Results for crystals of space group C2/m that contain tellurium: density, lattice parameter c and mean nearest-neighbour distance

The table lists density, lattice parameter c and mean nearest-neighbour distance for 7 crystals of space group C2/m that contain tellurium, calculated with PBE+D4 in CP2K. The column of mean atomic mass needs no calculation, since the formula fixes it.

| crystal | density (g/cm³) | c (Å) | mean nearest-neighbour distance (Å) | mean atomic mass (u) |
|---|---|---|---|---|
| As2Te2Se | 6.172 | 9.111 | 2.63 | 97 |
| As2Te3 | 6.293 | 9.816 | 2.76 | 107 |
| Sb2Te3 | 6.542 | 9.672 | 2.90 | 125 |
| BiSbTe2Se | 7.102 | 7.389 | 3.01 | 133 |
| InCuTe2 | 7.341 | 7.159 | 2.84 | 108 |
| Bi4Te2Se3S | 7.551 | 7.291 | 2.94 | 136 |
| Bi2TeSe2 | 7.719 | 7.324 | 2.95 | 141 |

The lattice parameter c spans from 7.159 Å for InCuTe2 to 9.816 Å for As2Te3. Where the density is higher, the lattice parameter c is usually smaller. An exception: Bi2TeSe2 has the higher density (7.719 g/cm³ against 7.341 g/cm³ for InCuTe2) but a larger lattice parameter c (7.324 Å against 7.159 Å). For the 3 entries that contain bismuth, the mean lattice parameter c comes to 7.335 Å, compared with 8.940 Å for the rest.